The table lists 17 selenium vacancies. For each one it gives the outward shift of the neighbours, gap between filled and empty levels, defect formation energy and maximum shift of a host atom. All values were calculated with PBE+D3(BJ) in the unnamed plane-wave code.

| crystal | crystal structure | defect | mean outward shift of neighbours (Å) | gap between filled and empty levels (eV) | defect formation energy (eV) | max. shift of a host atom (Å) |
|---|---|---|---|---|---|---|
| AlInSe2 | Cm | Se vacancy (site 1 of 6), cell of 35 atoms | 0.380 | 0.00 | 3.3 | 0.6 |
| Ga2TeSe | P-6m2 | Se vacancy, cell of 31 atoms | -0.108 | 0.00 | 3.1 | 0.5 |
| In2SeS | Cm | Se vacancy (site 2 of 4), cell of 31 atoms | -0.303 | 0.51 | 2.2 | 0.4 |
| InSe | R3m | Se vacancy (site 1 of 2), cell of 27 atoms | -0.332 | 0.60 | 2.2 | 0.4 |
| In8TeSe6S | Cm | Se vacancy (site 2 of 6), cell of 31 atoms | -0.269 | 0.30 | 2.4 | 0.3 |
| Bi2Se3 | Pnma | Se vacancy (site 2 of 3), cell of 39 atoms | -0.096 | 0.11 | 1.1 | 0.3 |
| In4TeSeS2 | P3m1 | Se vacancy, cell of 31 atoms | -0.258 | 0.10 | 2.3 | 0.3 |
| Sb2Se3 | Pnma | Se vacancy (2-fold site), cell of 39 atoms | -0.213 | 0.38 | 1.2 | 0.2 |
| Bi2TeSe2 | R-3m | Se vacancy, cell of 34 atoms | -0.134 | 0.38 | 1.7 | 0.2 |
| WSeS | P3m1 | Se vacancy (site 4 of 4), cell of 35 atoms | -0.077 | 0.69 | 2.8 | 0.1 |
| W2Mo2TeSe7 | P3m1 | Se vacancy (site 5 of 7), cell of 35 atoms | -0.075 | 0.69 | 3.3 | 0.1 |
| WMoSeS3 | P3m1 | Se vacancy, cell of 23 atoms | -0.063 | 0.46 | 2.8 | 0.1 |
| Mo2TeSe3 | P3m1 | Se vacancy (site 3 of 3), −1.5% biaxial strain in the (0001) plane, cell of 23 atoms | -0.060 | 0.19 | 3.1 | 0.1 |
| WMo3Se4S4 | Cm | Se vacancy (site 4 of 4), cell of 23 atoms | -0.045 | 0.17 | 3.1 | 0.1 |
| WMo3Se6S2 | Cm | Se vacancy (site 5 of 6), cell of 23 atoms | -0.045 | 0.19 | 3.1 | 0.1 |
| WMo3Se8 | P-6m2 | Se vacancy (site 3 of 4), cell of 35 atoms | -0.019 | 0.28 | 3.1 | 0.0 |
| WMoSe2S2 | P3m1 | Se vacancy (site 1 of 4), cell of 35 atoms | -0.025 | 0.19 | 2.9 | 0.0 |

As a rule, the defect formation energy goes up with the outward shift of the neighbours. It is a tendency, not a law. Not every crystal fits. The Se vacancy in Bi2Se3 has a larger outward shift of the neighbours than the Se vacancy in In8TeSe6S, -0.096 Å against -0.269 Å. Yet its defect formation energy is lower, 1.1 eV against 2.4 eV. The Se vacancy in AlInSe2 has the largest outward shift of the neighbours in the table, at 0.380 Å. The Se vacancy in InSe has the smallest, at -0.332 Å. Each defect is neutral. Its energy is given for atoms exchanged with the pure elements.